The table lists the density of states near the Fermi level and maximum atomic spin moment of 6 films with (111) faces, calculated with PW91 in FLEUR MaX-R8.1. Atomic positions and cell parameters were taken from earlier relaxations with PBE.

| crystal | crystal structure | film | DOS within 0.2 eV of the Fermi level (states/eV per atom) | max. spin moment of an atom (μB) |
|---|---|---|---|---|
| Co(111) | fcc | 4.1 Å | 0.807 | 1.750 |
| Co3Cu(111) | Cu3Au type | 4.1 Å | 0.887 | 1.841 |
| Co2Ir4P3(111) | – | 10 Å, Co at the surface | 0.850 | 1.120 |
| Fe3Ni3Pt2(111) | – | 9 Å, Ni at the surface | 0.999 | 2.875 |
| Mn3Fe3Pt2(111) | – | 9 Å, Mn at the surface | 1.129 | 3.502 |
| Fe3Pt(111) | – | 9 Å, Fe at the surface | 1.220 | 2.869 |

The highest density of states near the Fermi level in the table is found for Fe3Pt(111), with 1.220 states/eV per atom. The lowest density of states near the Fermi level is that of Co(111), with 0.807 states/eV per atom. Crystals with a higher density of states near the Fermi level tend to have a larger maximum atomic spin moment, although not without exception. Co2Ir4P3(111) and Co(111) do not follow this trend. Co2Ir4P3(111) has the higher density of states near the Fermi level (0.850 states/eV per atom against 0.807 states/eV per atom), but its maximum atomic spin moment is smaller (1.120 μB against 1.750 μB). Grouping the table by whether the crystals contain platinum gives a mean density of states near the Fermi level of 1.116 states/eV per atom for those 3 crystals and 0.848 states/eV per atom for the others.